**Table of densities of states near the Fermi level for crystals that contain barium**

Using FLEUR MaX-R8.1 at the LDA (VWN) level, we calculated the densities of states near the Fermi level of 9 crystals that contain barium. The results are tabulated below. The geometries used here were obtained from an earlier relaxation with r2SCAN. The calculations do not produce the mean atomic mass, which is determined by the formula of each crystal.

| crystal | structure | DOS within 0.2 eV of the Fermi level (states/eV per atom) | mean atomic mass (u) |
|---|---|---|---|
| Ba2PdO3 | Immm | 0.177 | 72 |
| BaScO3 | cubic perovskite | 1.090 | 46 |
| BaRh2As2 | I4/mmm | 0.697 | 99 |
| Ba3Al2Pb2 | Immm | 0.389 | 126 |
| BaAg5 | P6/mmm | 0.511 | 113 |
| BaRh2Bi2 | I4/mmm | 1.002 | 152 |
| BaGa3Pt | I4mm | 0.496 | 108 |
| BaAu5 | P6/mmm | 0.476 | 187 |
| BaTaO3 | cubic perovskite | 0.234 | 73 |

There is no obvious connection between the mean atomic mass and the density of states near the Fermi level of these crystals. BaScO3 tops the table for density of states near the Fermi level with 1.090 states/eV per atom, while Ba2PdO3 comes last with 0.177 states/eV per atom.